**Effective electron mass and band gap of crystals that contain gallium**

Below are effective electron mass and band gap for 8 crystals that contain gallium. The values come from PBE calculations run in Quantum ESPRESSO. Before these calculations, all structures had been relaxed with PBEsol. Unlike the other columns, the mean atomic mass needs no calculation. The formula fixes it.

```
crystal	structure	mean atomic mass (u)	electron mass (mₑ)	band gap (eV)
GaNO4	I-4	24.62	0.57	4.358
Sc5GaN6	P-6m2	31.55	0.54	1.010
Al2GaN3	Cm	27.62	0.27	3.285
Zn3GaInO6	R3m	43.33	0.19	1.109
Al2GaInS6	P-3m1	43.09	0.46	0.976
ScGa2InO6	P-3m1	39.52	0.31	2.216
Al2GaN3	I4/mmm	27.62	0.46	2.594
GaBO3	R-3c	25.71	0.58	4.253
```

0.58 mₑ for GaBO3 is the largest effective electron mass listed. The smallest is 0.19 mₑ, for Zn3GaInO6. Crystals with a larger effective electron mass mostly have a lower mean atomic mass. Against the trend, Al2GaInS6 has a larger effective electron mass than Al2GaN3 (Cm), 0.46 mₑ against 0.27 mₑ, and a mean atomic mass that is higher, 43.09 u against 27.62 u. Averaged over the 3 crystals that contain indium, the effective electron mass comes to 0.32 mₑ. Over the others it comes to 0.48 mₑ.

Usually, PBE gives band gaps smaller than those measured.